The table lists the band gap and electron affinity of 12 films that contain silicon, which I calculated with optB86b-vdW in VASP 6.6.1. Before these calculations, the structures were relaxed with PBE.

```
crystal         crystal structure                               film  band gap (eV)  electron affinity (eV)
ZnSiAsP(11-20)                  –             8 Å, As at the surface            0.2                     5.0
SiGeSn2(110)                 Imm2                   12.4 Å, H-capped            0.6                     4.2
Si2Ge(001)                   C2/m                   10.1 Å, H-capped            1.3                     3.8
Si4F(111)                       –   13 Å, H-capped, F at the surface            0.9                     5.9
Si4Cl(111)                      –  13 Å, H-capped, Cl at the surface            0.9                     5.0
SiGe3(11-20)                 P3m1                   12.0 Å, H-capped            0.8                     3.7
TiSiO4(010)                Pmn2_1                              9.0 Å            2.8                     4.9
SiO2(100)                P4_12_12                             12.7 Å            2.2                     5.2
Si4H(111)                       –   13 Å, H-capped, H at the surface            1.0                     3.9
Si2GeC(11-20)                P3m1                              3.5 Å            0.1                     4.5
SiGe(110)             zinc blende                    4.0 Å, H-capped            2.2                     3.0
Si4Br(111)                      –  13 Å, H-capped, Br at the surface            0.9                     4.6
```

The electron affinity ranges from 3.0 eV for SiGe(110) to 5.9 eV for Si4F(111). In this table I see no clear relation between the band gap and the electron affinity.